I calculated the formation energy, volume per atom and minimum direct gap of 10 crystals of space group C2/m with PBEsol, using SIESTA 5.4.2, and the values are collected in the table below. Unlike the other columns, the mean atomic mass needs no calculation. The formula determines it.

| crystal | formation energy (eV/atom) | mean atomic mass (u) | volume per atom (Å³) | minimum direct gap (eV) |
|---|---|---|---|---|
| Pb5Te2Se3 | −0.52 | 152.81 | 30.919 | 0.5 |
| LaScAu2O4 | −2.26 | 80.23 | 16.247 | 2.3 |
| LaAlAu2O4 | −1.95 | 77.98 | 14.860 | 1.5 |
| HfCdO3 | −2.56 | 67.78 | 13.503 | 2.9 |
| Mg4ZnSe5 | −1.14 | 55.75 | 20.411 | 1.4 |
| TaAlN2O | −1.69 | 50.39 | 11.708 | 1.4 |
| Si4Ge | 0.01 | 36.99 | 20.879 | 0.9 |
| Sc5InN6 | −1.97 | 35.30 | 11.470 | 0.9 |
| Sr2SiCN4 | −0.87 | 33.92 | 17.606 | 1.6 |
| Y2Si2O7 | −3.33 | 31.45 | 12.902 | 4.8 |

There is a loose tendency for crystals with a higher formation energy to have a larger volume per atom too. I'd point out TaAlN2O and LaScAu2O4 as a counterexample. TaAlN2O has a formation energy of −1.69 eV/atom and LaScAu2O4 one of −2.26 eV/atom, while their volumes per atom are 11.708 Å³ and 16.247 Å³, so the volume per atom of TaAlN2O is smaller.

These results don't show which of the crystals can be made. Some of them exist only on paper.